The degree of spin polarisation near the Fermi level and density of states near the Fermi level of 8 crystals that contain titanium are shown below. They were computed with VASP at the r2SCAN level. All structures were first relaxed with PBE+D3(BJ). The values were then calculated on these structures. The mean atomic mass comes from the formula alone, not from the calculations.

```
crystal    structure  mean atomic mass (u)  degree of spin polarisation (%)  DOS within 0.2 eV of the Fermi level (states/eV per atom)
TiPSe3           R-3                    63                               12                                                      0.305
TiPTe3           R-3                    92                               23                                                      0.350
TiPS3            R-3                    35                               38                                                      0.244
TiPtTe4         P2/m                   126                               40                                                      0.452
Ti2VSe2S4       P3m1                    48                               46                                                      0.268
TiReS4         P-6m2                    60                               64                                                      0.477
TiReSe2S2      P-6m2                    76                               82                                                      0.507
TiBr3            R-3                    72                              100                                                      0.718
```

The density of states near the Fermi level and the degree of spin polarisation near the Fermi level tend to rise together. A higher density of states near the Fermi level usually goes with a higher degree of spin polarisation near the Fermi level. Compare TiPSe3 and TiPS3. The density of states near the Fermi level is 0.305 states/eV per atom for TiPSe3 and 0.244 states/eV per atom for TiPS3. The degree of spin polarisation near the Fermi level is 12 % for TiPSe3 and 38 % for TiPS3. So TiPSe3 has the higher density of states near the Fermi level but the lower degree of spin polarisation near the Fermi level.

TiPTe3 and Ti2VSe2S4 likewise depart from the pattern. Although TiPTe3 has a higher density of states near the Fermi level (0.350 states/eV per atom versus 0.268 states/eV per atom), its degree of spin polarisation near the Fermi level is lower (23 % versus 46 %). The mean degree of spin polarisation near the Fermi level is 24 % for the 3 crystals that contain phosphorus. It is 66 % for the rest. The degree of spin polarisation near the Fermi level of TiBr3 is 100 %. This is the highest value in the table. The degree of spin polarisation near the Fermi level of TiPSe3 is the lowest, at 12 %.